# Effective electron mass, band gap and density of crystals of space group C2/m that contain oxygen

We used VASP 6.6.1 with PBEsol to calculate the effective electron mass, band gap and density of 13 crystals of space group C2/m that contain oxygen. The table shows the values.

```
crystal	electron mass (mₑ)	band gap (eV)	density (g/cm³)
TaInN2O	0.44	0.6	9.3
LiCo2AuO4	0.61	0.4	7.8
Pb2TeO5	0.64	1.3	7.5
HfMoN2O2	0.70	0.7	6.8
Sr2ZrHfO6	0.60	3.7	6.6
Al2InCu3O6	0.59	1.3	5.7
CdP2O6	0.36	3.2	4.9
Mg2SiGeO6	0.35	3.6	4.7
Zr2Al2O7	1.11	3.5	4.3
K2WO4	0.58	4.5	4.2
Sc2Ge2O7	0.59	4.3	4.2
Mg6ZnO7	0.34	3.7	4.1
Sr2SO5	0.51	3.0	3.9
```

K2WO4 has the largest band gap, at 4.5 eV, and LiCo2AuO4 the smallest, at 0.4 eV. In general, a larger band gap goes with a lower density, with some exceptions. For Sr2ZrHfO6 and Sr2SO5 the order is not as expected. Sr2ZrHfO6 has a larger band gap (3.7 eV against 3.0 eV) and a higher density (6.6 g/cm³ against 3.9 g/cm³).